**Density of states near the Fermi level and Fermi velocity for a set of crystals of space group R-3m**

Given: the density of states near the Fermi level and Fermi velocity of 12 crystals of space group R-3m, as calculated with PBE in Elk. The structures had been relaxed beforehand with a different method, PBEsol. Only the mean atomic mass is taken from the formula. The calculations do not supply it.

| crystal | mean atomic mass (u) | DOS within 0.2 eV of the Fermi level (states/eV per atom) | mean Fermi velocity (×10⁵ m/s) |
|---|---|---|---|
| CeTi | 94.0 | 2.523 | 2.416 |
| CeHf | 159.3 | 2.344 | 2.734 |
| CeZr | 115.7 | 2.305 | 2.757 |
| NbW | 138.4 | 1.120 | 4.917 |
| RuW | 142.5 | 0.934 | 5.620 |
| IrMo | 144.1 | 0.796 | 6.357 |
| AlMo | 61.5 | 0.641 | 5.842 |
| RuWN2 | 78.2 | 0.594 | 5.455 |
| Li | 6.9 | 0.495 | 7.733 |
| ZrTaC2 | 74.0 | 0.281 | 7.311 |
| ZnCu | 64.5 | 0.273 | 11.526 |
| MgSi2 | 26.8 | 0.269 | 7.835 |

CeTi has the highest density of states near the Fermi level in the table, 2.523 states/eV per atom. MgSi2 has the lowest density of states near the Fermi level, 0.269 states/eV per atom. Where the Fermi velocity is higher, the density of states near the Fermi level tends to be lower. The tendency does not hold for IrMo against RuWN2. With a Fermi velocity of 6.357 ×10⁵ m/s against 5.455 ×10⁵ m/s, IrMo still has a density of states near the Fermi level of 0.796 states/eV per atom, which is higher than the 0.594 states/eV per atom of RuWN2. Across CeTi 2.523 states/eV per atom, CeZr 2.305 states/eV per atom, CeHf 2.344 states/eV per atom, where one element moves down its group, the density of states near the Fermi level shows no steady trend.